This table contains 9 crystals of space group P3m1. Their effective hole masses were not taken from experiment but calculated with LDA (VWN) in FLEUR. These calculations were performed on structures that had already been relaxed at the PBE level. The mean atomic mass is not a calculated result but follows directly from the chemical formula.

```json
[
  {"crystal": "MgZnSe2", "mean atomic mass (u)": 61.9, "hole mass (mₑ)": 0.307},
  {"crystal": "Zn5PbS6", "mean atomic mass (u)": 60.5, "hole mass (mₑ)": 0.525},
  {"crystal": "Zn2SeS", "mean atomic mass (u)": 60.4, "hole mass (mₑ)": 0.281},
  {"crystal": "Zn5HgS6", "mean atomic mass (u)": 60.0, "hole mass (mₑ)": 0.432},
  {"crystal": "Zn5SnS6", "mean atomic mass (u)": 53.2, "hole mass (mₑ)": 0.530},
  {"crystal": "YAlInN3", "mean atomic mass (u)": 45.5, "hole mass (mₑ)": 0.714},
  {"crystal": "InAlN2", "mean atomic mass (u)": 42.5, "hole mass (mₑ)": 0.384},
  {"crystal": "YAlGaN3", "mean atomic mass (u)": 37.9, "hole mass (mₑ)": 0.561},
  {"crystal": "GaAlN2", "mean atomic mass (u)": 31.2, "hole mass (mₑ)": 0.661}
]
```

For most crystals in the table, a larger effective hole mass is accompanied by a lower mean atomic mass. Against this tendency, the mean atomic mass of Zn5PbS6 (60.5 u) is higher than that of InAlN2 (42.5 u), even though the effective hole mass of Zn5PbS6 (0.525 mₑ) is larger than that of InAlN2 (0.384 mₑ). Another exception is given by YAlInN3 and YAlGaN3. Although the effective hole mass of YAlInN3 is larger than that of YAlGaN3 (0.714 mₑ against 0.561 mₑ), the mean atomic mass of YAlInN3 is higher (45.5 u against 37.9 u). When the table is divided into the 5 crystals that contain zinc and the rest, mean values of the effective hole mass of 0.415 mₑ and 0.580 mₑ are found. Of all entries, YAlInN3 has the largest effective hole mass, at 0.714 mₑ, and Zn2SeS the smallest, at 0.281 mₑ.